Crystals that contain scandium: Young's modulus, mean nearest-neighbour distance and Poisson's ratio

Below are 9 crystals that contain scandium. The Young's modulus, mean nearest-neighbour distance and Poisson's ratio in the table come from SevenNet-l3i5 calculations run in SevenNet.

```
crystal                Young's modulus (GPa)  mean nearest-neighbour distance (Å)  Poisson's ratio
MgScGe (P6_3/mmc)                       50.0                               2.7886           0.3833
CaScAl4 (Pmma)                          83.4                               2.8800           0.2876
ScPtSb (half-Heusler)                   95.4                               2.7686           0.3388
YScTi2O7 (C2)                          109.7                               1.9039           0.3543
ScVSi2S2 (P4mm)                        111.1                               2.5667           0.3026
LuY2ScO6 (R3)                          167.6                               2.1564           0.2668
Sc2GaInO6 (R3)                         180.5                               2.0432           0.3250
Sc2AlIn3N6 (Pm)                        203.8                               2.2228           0.3092
ScAlO3 (Imma)                          211.7                               1.9309           0.3225
```

CaScAl4 has the largest mean nearest-neighbour distance in the table at 2.8800 Å, and YScTi2O7 the smallest mean nearest-neighbour distance at 1.9039 Å. There is a tendency for the Young's modulus to be lower where the mean nearest-neighbour distance is larger. Compare Sc2AlIn3N6 with YScTi2O7: at 2.2228 Å against 1.9039 Å, the mean nearest-neighbour distance of Sc2AlIn3N6 is larger, while its Young's modulus of 203.8 GPa is higher than the 109.7 GPa of YScTi2O7. A close match in mean nearest-neighbour distance does not mean a close Young's modulus. YScTi2O7 and ScAlO3 have 1.9039 Å and 1.9309 Å, but 109.7 GPa and 211.7 GPa.